## Point defects in crystals that contain scandium and their change in volume per atom and distance to the site's neighbours

For 9 point defects in crystals that contain scandium, the change in volume per atom and distance to the site's neighbours given below were obtained from CHGNet 0.3.0 calculations carried out in the chgnet package.

```
crystal    crystal structure                                              defect  change in volume (%)  mean distance to neighbours (Å)
ScTaPb2O6               Pmm2                                            16.7% Cl                30.850                           2.9582
ScGa5N6                   R3                           P-doped, cell of 24 atoms                 6.563                           2.3054
YSc2InN4                P4mm  12.5% Zr, −0.75% biaxial strain in the (001) plane                 0.999                           2.2666
YScN2                 P4/mmm                           C-doped, cell of 32 atoms                 0.755                           2.3932
ScCo2            cubic Laves                                              25% Zr                 0.195                           2.8795
ScGaIn2O6                 R3                          Ge-doped, cell of 40 atoms                 0.156                           1.9635
Sc2Si2O7                C2/m                                              25% Mg                -0.471                           2.1534
YScAl2O6                  R3                          Ge-doped, cell of 40 atoms                -0.824                           1.9534
ScInN2                  R-3m  14.3% Ti, +1.6% biaxial strain in the (0001) plane                -1.507                           2.1932
```

The largest distance to the site's neighbours in the table belongs to ScTaPb2O6 with 16.7% Cl (2.9582 Å), the smallest distance to the site's neighbours to Ge-doped YScAl2O6 (1.9534 Å). A larger distance to the site's neighbours is, for most entries, accompanied by a larger change in volume per atom. The trend does not hold for ScCo2 with 25% Zr and P-doped ScGa5N6. Although the distance to the site's neighbours of ScCo2 with 25% Zr, 2.8795 Å, is larger than that of P-doped ScGa5N6, 2.3054 Å, the change in volume per atom of ScCo2 with 25% Zr (0.195 %) is smaller than that of P-doped ScGa5N6 (6.563 %).